## Band gap and volume per atom across a set of crystals of space group R-3

The table gives calculated values of the band gap and volume per atom for 10 crystals of space group R-3. The calculations were done in SIESTA 5.4.2 with LDA.

```
crystal   band gap (eV)  volume per atom (Å³)
Mo6SnS8            0.00                17.635
Ge                 0.00                20.473
MgTiSe3            0.25                21.440
MgSiSe3            0.76                20.950
TiZnCl6            1.59                20.055
GaInO3             1.73                11.032
RbAlC2O6           4.49                11.591
KAlC2O6            4.50                10.820
CsAlC2O6           4.51                12.431
CaMgC2O6           4.93                10.190
```

Of the crystals in the table, MgTiSe3 has the largest volume per atom, at 21.440 Å³, and CaMgC2O6 has the smallest volume per atom, at 10.190 Å³. As a rough trend, the volume per atom is smaller for crystals whose band gap is larger. An exception is MgSiSe3: its band gap is larger than that of Mo6SnS8 (0.76 eV against 0.00 eV), yet its volume per atom is larger (20.950 Å³ against 17.635 Å³). Another case that does not fit is the comparison of CsAlC2O6 with GaInO3. Here CsAlC2O6 reaches a larger band gap of 4.51 eV, compared with 1.73 eV for GaInO3, and yet its volume per atom of 12.431 Å³ is larger than the 11.032 Å³ of GaInO3.

In general, LDA gives band gaps smaller than those that are measured. LDA usually gives volumes slightly smaller than measured ones, and so densities that are slightly too high.